**Films with (11-20) faces, ionisation energy and electron affinity**

Here are calculated ionisation energy and electron affinity for 7 films with (11-20) faces. The calculations were done with r2SCAN in the unnamed plane-wave code.

| crystal | crystal structure | film | ionisation energy (eV) | electron affinity (eV) |
|---|---|---|---|---|
| AmRbO2F2(11-20) | R-3m | 4.2 Å | 4.1 | 3.23 |
| Mg2ZnCdO4(11-20) | P3m1 | 8.3 Å | 5.7 | 3.79 |
| AlInSbAs(11-20) | P3m1 | 8.6 Å | 5.3 | 3.81 |
| Ga4InP5(11-20) | R3m | 7.8 Å | 5.6 | 4.02 |
| Zn3HgS4(11-20) | P3m1 | 7.7 Å | 6.3 | 4.03 |
| In4AsP3(11-20) | R3m | 6.3 Å | 5.3 | 4.47 |
| Ga2In2AsN3(11-20) | R3m | 7.1 Å | 5.1 | 4.53 |

Knowing the electron affinity of a crystal here tells you little about its ionisation energy. Electron affinity ranges from 3.23 eV for AmRbO2F2(11-20) up to 4.53 eV for Ga2In2AsN3(11-20). For the crystals that contain indium, 4 in all, the electron affinity averages 4.21 eV. For the remaining ones it averages 3.68 eV.